Below are the band gap and mean nearest-neighbour distance for 12 crystals that contain sodium, calculated with PBE as implemented in GPAW 26.7.0.

<table>
<tr><th>crystal</th><th>band gap (eV)</th><th>mean nearest-neighbour distance (Å)</th></tr>
<tr><td>NaTl (Cmmm)</td><td>0.0</td><td>3.389</td></tr>
<tr><td>Cs5NaSe3 (P-62m)</td><td>1.2</td><td>3.286</td></tr>
<tr><td>KNa2SbI6 (P4/m)</td><td>0.3</td><td>3.162</td></tr>
<tr><td>Na3I2Cl (P-3m1)</td><td>3.3</td><td>3.095</td></tr>
<tr><td>KNaSe (Pnma)</td><td>2.0</td><td>3.081</td></tr>
<tr><td>NaLi2Pb (Heusler)</td><td>0.0</td><td>3.046</td></tr>
<tr><td>Na2YAuBr6 (Fm-3m)</td><td>1.6</td><td>3.020</td></tr>
<tr><td>NaAu2 (P6_3/mmc)</td><td>0.0</td><td>2.959</td></tr>
<tr><td>Na2Ca2SbAs (Pmm2)</td><td>0.0</td><td>2.944</td></tr>
<tr><td>Na6AgAuO2 (Fm-3m)</td><td>0.7</td><td>2.512</td></tr>
<tr><td>Na2S3 (Cmc2_1)</td><td>1.1</td><td>2.439</td></tr>
<tr><td>NaSbF4 (R-3m)</td><td>3.6</td><td>2.302</td></tr>
</table>

Of all the entries, NaTl shows the largest mean nearest-neighbour distance (3.389 Å) and NaSbF4 the smallest (2.302 Å). Comparing the mean nearest-neighbour distance with the band gap row by row, no consistent pattern shows up.

Keep in mind that this kind of calculation says nothing about whether every one of these crystals can be made. Some are known only on paper.